The table lists the substitution energy and maximum gap near the Fermi level of 7 oxygen-doped crystals that contain sulfur, calculated with PBEsol in VASP 6.6.1.

```
crystal,crystal structure,defect,substitution energy (eV),max. gap near the Fermi level (eV)
BaAl2Se2S2,Cccm,"O-doped, cell of 28 atoms",-2.116,3.2
LiScS2,R-3m,"O-doped, cell of 52 atoms",-2.072,1.4
ZnAg2SiS4,Pc,"O-doped, cell of 32 atoms",-1.615,1.6
SnS2,–,"O-doped, sheet, cell of 36 atoms",-1.520,1.4
Cu6Hg3As4S12,R3,"O-doped, cell of 25 atoms",-0.676,0.3
Pb2TeS,R-3m,"O-doped, cell of 28 atoms",-0.415,0.5
CuCSN,P6_3mc,"O-doped, cell of 32 atoms",0.431,1.4
```

The maximum gap near the Fermi level mostly falls as the substitution energy rises across the table. One exception is O-doped CuCSN. It has a higher substitution energy than O-doped Cu6Hg3As4S12, 0.431 eV against -0.676 eV, but a larger maximum gap near the Fermi level, 1.4 eV against 0.3 eV. Of the crystals listed, O-doped BaAl2Se2S2 has the largest maximum gap near the Fermi level, at 3.2 eV, and O-doped Cu6Hg3As4S12 the smallest, at 0.3 eV. Defect energies are given for neutral defects, with atoms exchanged with the pure elements.